# Maximum atomic spin moment and gap between filled and empty levels for a set of point defects in crystals that contain aluminium

The table lists the maximum atomic spin moment and gap between filled and empty levels of 21 point defects in crystals that contain aluminium. All values were calculated with PBE in SIESTA. The crystal structures had been relaxed beforehand with r2SCAN.

```
crystal       crystal structure                                      defect  max. spin moment of an atom (μB)  gap between filled and empty levels (eV)
Al3InN4                   P-43m                  Fe-doped, cell of 32 atoms                              3.82                                      1.30
CrAl3Cd2S8                 R-3m            N interstitial, cell of 29 atoms                              2.82                                      0.86
AlGa3Sb4                    R3m                  Ti-doped, cell of 32 atoms                              0.92                                      0.00
MgAl2H8                       –         Al vacancy, sheet, cell of 43 atoms                              0.91                                      1.62
KAlSiO4                    P6_3                                     12.5% N                              0.78                                      0.00
Al3GaO6                      Cm  Al vacancy (site 2 of 3), cell of 29 atoms                              0.77                                      0.23
ScAlIn2O6                 P-6m2                   N-doped, cell of 30 atoms                              0.70                                      1.46
ZnAlInSe4                   I-4                   N-doped, cell of 35 atoms                              0.69                                      0.13
AlN                    wurtzite                Al vacancy, cell of 35 atoms                              0.63                                      0.41
Sc2AlGaO6                    Cm                                      25% Mg                              0.59                                      0.10
AlBN2                        Pm                   C-doped, cell of 32 atoms                              0.52                                      0.29
ScAlN2                       Cm                  Ti-doped, cell of 24 atoms                              0.52                                      0.14
Al5InN6                      Cm                   C-doped, cell of 36 atoms                              0.45                                      0.12
ScAlGa2In2N6                 Cm                   C-doped, cell of 36 atoms                              0.44                                      0.00
LuAl3O6                      R3  Al vacancy (site 2 of 3), cell of 39 atoms                              0.39                                      0.00
ScAlO3                     Pnma                                      25% Hf                              0.29                                      0.00
Al4InN5                    R-3m            N interstitial, cell of 41 atoms                              0.26                                      0.00
Al2O3                       R3m                  Cd-doped, cell of 35 atoms                              0.22                                      0.00
AlGaTeS2                   Imm2                   I-doped, cell of 30 atoms                              0.18                                      0.00
AlIn5As6                   P3m1  As vacancy (site 3 of 6), cell of 35 atoms                              0.18                                      0.00
Cs3AlF6                   Fm-3m  Cs vacancy (6-fold site), cell of 39 atoms                              0.10                                      0.00
```

Crystals with a larger maximum atomic spin moment mostly have a larger gap between filled and empty levels as well. Compare Ti-doped AlGa3Sb4 and C-doped AlBN2. The maximum atomic spin moment is 0.92 μB for Ti-doped AlGa3Sb4 and 0.52 μB for C-doped AlBN2. The gap between filled and empty levels of Ti-doped AlGa3Sb4, 0.00 eV, is nevertheless smaller than that of C-doped AlBN2, 0.29 eV. With almost equal maximum atomic spin moments (0.70 μB and 0.69 μB), N-doped ScAlIn2O6 and N-doped ZnAlInSe4 still differ in gap between filled and empty levels: 1.46 eV against 0.13 eV. The maximum atomic spin moment is largest for Fe-doped Al3InN4 and smallest for the Cs vacancy in Cs3AlF6.